### Crystals that contain niobium and their net spin moment per atom, density of states near the Fermi level and degree of spin polarisation near the Fermi level

Below you'll find the net spin moment per atom, density of states near the Fermi level and degree of spin polarisation near the Fermi level of 8 crystals that contain niobium. Everything was calculated in SIESTA 5.4.2 at the LDA level. Before any of this, the crystal structures were relaxed using PBE. The mean atomic mass is fixed by the formula alone and isn't an output of the calculations.

| crystal | net moment per atom (μB) | mean atomic mass (u) | DOS within 0.2 eV of the Fermi level (states/eV per atom) | degree of spin polarisation (%) |
|---|---|---|---|---|
| NbRuPb2O6 (P4/mmm) | 0.090 | 70 | 0.4 | 22.4 |
| NbCrS2O2 (Cmmm) | 0.454 | 40 | 0.4 | 44.3 |
| Nb2CrN3 (Immm) | 0.424 | 47 | 0.6 | 40.5 |
| NbVO4 (Cmmm) | 0.307 | 35 | 0.6 | 83.7 |
| NbRuO4 (Cmmm) | 0.126 | 43 | 0.7 | 37.4 |
| NbVSe4 (Cmmm) | 0.202 | 77 | 0.9 | 38.1 |
| Ti2Nb2Co5Ni (P4/mmm) | 0.250 | 63 | 1.4 | 3.2 |
| TiNb3Co4 (P4/mmm) | 0.102 | 70 | 1.7 | 5.8 |

Roughly speaking, crystals with a higher degree of spin polarisation near the Fermi level tend to have a larger net spin moment per atom too. One exception is NbRuPb2O6 against Ti2Nb2Co5Ni: NbRuPb2O6 has the higher degree of spin polarisation near the Fermi level (22.4 % versus 3.2 %), but its net spin moment per atom is smaller, 0.090 μB versus 0.250 μB. NbVO4 has the highest degree of spin polarisation near the Fermi level here, 83.7 %. At the other end is Ti2Nb2Co5Ni, with 3.2 %. These calculations don't show which of the crystals can be made. A few of them are known only on paper.